This table lists 7 crystals of two elements. For each one it gives the volume per atom and density. All values were calculated with HLE16 in ABACUS.

| crystal | volume per atom (Å³) | density (g/cm³) |
|---|---|---|
| PbS (rock salt) | 23.86 | 8.33 |
| CdTe (zinc blende) | 32.92 | 6.05 |
| ZnSe (zinc blende) | 21.96 | 5.46 |
| InP (zinc blende) | 23.16 | 5.23 |
| InPd (CsCl type) | 15.20 | 12.09 |
| GaAs (zinc blende) | 21.02 | 5.71 |
| GaSb (zinc blende) | 26.27 | 6.05 |

The volume per atom runs from 15.20 Å³ for InPd up to 32.92 Å³ for CdTe. In this set of crystals, the volume per atom and the density don't show a clear connection. We only need one formula. Density is mass per atom over volume per atom. Use u for the mass and Å³ for the volume. Then times 1.6605 gives g/cm³.